### Computed density of states near the Fermi level, mean nearest-neighbour distance and formation energy in crystals that contain boron

The density of states near the Fermi level, mean nearest-neighbour distance and formation energy shown below were computed for 12 crystals that contain boron using r2SCAN in VASP.

\begin{tabular}{lrrrr}
\hline
crystal & structure & DOS within 0.2 eV of the Fermi level (states/eV per atom) & mean nearest-neighbour distance (Å) & formation energy (eV/atom) \\
\hline
B2SbN & P3m1 & 0.21 & 1.7927 & 0.7856 \\
TaBC2 & P3m1 & 0.42 & 1.8590 & 0.5231 \\
InBP2 & P-3m1 & 0.34 & 2.3621 & 0.3128 \\
Ga2B2Sb3As & Pm & 0.08 & 2.3483 & 0.2591 \\
B5As4N & R3m & 0.02 & 1.9234 & 0.0495 \\
InBPN & Pmc2\_1 & 0.06 & 1.8466 & -0.1791 \\
B5As2N3 & Imm2 & 0.02 & 1.6477 & -0.2711 \\
RuB2 & P6\_3/mmc & 0.32 & 1.9621 & -0.2940 \\
BaPt2B2 & I4/mmm & 0.27 & 2.4233 & -0.4288 \\
ReB2 & P6\_3/mmc & 0.19 & 1.9584 & -0.4395 \\
YB2C2 & P4/mbm & 0.17 & 1.7529 & -0.5903 \\
ZrB2 & P6/mmm & 0.10 & 2.0689 & -1.0666 \\
\hline
\end{tabular}

The highest formation energy in the table belongs to B2SbN (0.7856 eV/atom), and the lowest to ZrB2 (−1.0666 eV/atom). For these crystals, the formation energy and the density of states near the Fermi level appear to vary independently of one another.